## Point defects in crystals that contain tin compared by change in volume per atom and distance to the site's neighbours

Here 8 point defects in crystals that contain tin appear with their change in volume per atom and distance to the site's neighbours, each computed with r2SCAN+SOC using the unnamed code.

| crystal | crystal structure | defect | change in volume (%) | mean distance to neighbours (Å) |
|---|---|---|---|---|
| ZnSnAs2 | I-42d | Si-doped, cell of 32 atoms | -1.980 | 2.4016 |
| Cu2ZnSnSe4 | I-42m | Li-doped, cell of 40 atoms | 0.490 | 2.4965 |
| LiPd2Sn | Heusler | Au-doped, cell of 32 atoms | 1.135 | 2.7730 |
| Cu3Ag3Sn2 | Pm | 16.7% Ni | -3.463 | 2.8020 |
| Pd5SnP | P4/mmm | Ge-doped, cell of 28 atoms | -1.027 | 2.8031 |
| ZnHgSn2Sb4 | I-4 | 20% Tl | 1.109 | 2.8859 |
| CdSnAs2 | P-4m2 | Bi-doped, cell of 32 atoms | 1.993 | 2.8869 |
| KSn2Cl5 | I4/mcm | Cs-doped, cell of 32 atoms | 3.171 | 3.5442 |

The distance to the site's neighbours ranges from 2.4016 Å for Si-doped ZnSnAs2 to 3.5442 Å for Cs-doped KSn2Cl5. The table shows a tendency for the change in volume per atom to increase with the distance to the site's neighbours. Cu3Ag3Sn2 with 16.7% Ni and Li-doped Cu2ZnSnSe4 go against this tendency: Cu3Ag3Sn2 with 16.7% Ni has the larger distance to the site's neighbours (2.8020 Å against 2.4965 Å), yet its change in volume per atom is smaller (-3.463 % against 0.490 %). The distance to the site's neighbours barely separates Au-doped LiPd2Sn (2.7730 Å) from Cu3Ag3Sn2 with 16.7% Ni (2.8020 Å), while the change in volume per atom does: 1.135 % against -3.463 %. The mean distance to the site's neighbours is 2.5947 Å for the 3 crystals that contain zinc and 2.9618 Å for all others.